# Band gaps of crystals that contain rubidium

This table contains calculated values of the band gaps for 15 crystals that contain rubidium. The calculations were made with MS2 in VASP. The calculations were based on structures previously relaxed with PBEsol. Unlike the other values, the mean atomic mass is obtained from the formula alone.

| crystal | structure | band gap (eV) | mean atomic mass (u) |
|---|---|---|---|
| RbAuIBr2 | P-1 | 0.26 | 113.8 |
| CsRbSnF6 | P-3m1 | 6.03 | 50.1 |
| Rb4HCl3 | I4/mmm | 4.15 | 56.2 |
| Rb2Ge2Br3Cl3 | P-4m2 | 0.54 | 66.2 |
| RbAuI2Br | P-1 | 0.30 | 123.2 |
| RbTcO4 | I4_1/a | 3.79 | 41.1 |
| RbBaInP2 | P-4m2 | 0.17 | 79.9 |
| Rb4HCl3 | Imma | 4.16 | 56.2 |
| CsRbSnF6 | P3m1 | 6.05 | 50.1 |
| Rb2YTe2F | Cmmm | 1.08 | 89.0 |
| RbCl | rock salt | 5.69 | 60.5 |
| Rb2Zn3GeAs4 | C222 | 0.00 | 73.9 |
| RbAuI3 | C2/m | 0.51 | 132.6 |
| Rb4HCl3 | P4/mmm | 3.95 | 56.2 |
| Rb2Au2IBr5 | P1 | 0.39 | 109.1 |

Crystals with a larger band gap tend to have a lower mean atomic mass. RbAuI3 does not follow this tendency. Compared with Rb2Zn3GeAs4, it has the larger band gap (0.51 eV against 0.00 eV), but the higher mean atomic mass (132.6 u against 73.9 u). RbCl and RbTcO4 also run counter to the tendency, since for RbCl a larger band gap (5.69 eV vs. 3.79 eV for RbTcO4) is accompanied by a higher mean atomic mass (60.5 u vs. 41.1 u for RbTcO4). For the 4 crystals that contain iodine, the band gap averages 0.36 eV. The remaining crystals average 3.24 eV.